Computed density and lattice parameter a of crystals of space group P3m1 that contain carbon

Computed values of the density and lattice parameter a are given for 14 crystals of space group P3m1 that contain carbon. We used rVV10 within the unnamed code. The mean atomic mass column requires no calculation. The formula alone determines it.

```
crystal     density (g/cm³)  a (Å)  mean atomic mass (u)
Si4Ge2SnC3             4.46  3.164                  41.2
Si7GeC8                3.50  3.125                  22.8
NbSi4Ge2C3             4.37  3.062                  38.7
SnGeSiC                5.08  3.330                  57.9
GePb6C5                8.72  3.747                 114.7
GeSn3C2                6.02  3.623                  75.5
Si6GeC5                3.24  3.086                  25.1
GeSn5C4                6.22  3.707                  71.4
NbSi3Ge2C2             4.59  3.045                  43.3
Ge2Te5SeC              5.98  4.064                  97.1
GePb5C4                8.65  3.892                 115.7
TaSi4Ge2C3             5.36  3.062                  47.5
V3GeSnC3               5.19  3.210                  47.5
Si3Ge2SnC2             4.62  3.201                  46.5
```

The lattice parameter a spans from 3.045 Å for NbSi3Ge2C2 to 4.064 Å for Ge2Te5SeC. A larger lattice parameter a usually goes with a higher mean atomic mass in this set. Si7GeC8 and NbSi3Ge2C2 form an exception. Si7GeC8 leads in lattice parameter a, with 3.125 Å against 3.045 Å. Its mean atomic mass is lower nonetheless, with 22.8 u against 43.3 u. The 8 crystals that contain silicon have a mean lattice parameter a of 3.134 Å. The remaining crystals average 3.707 Å.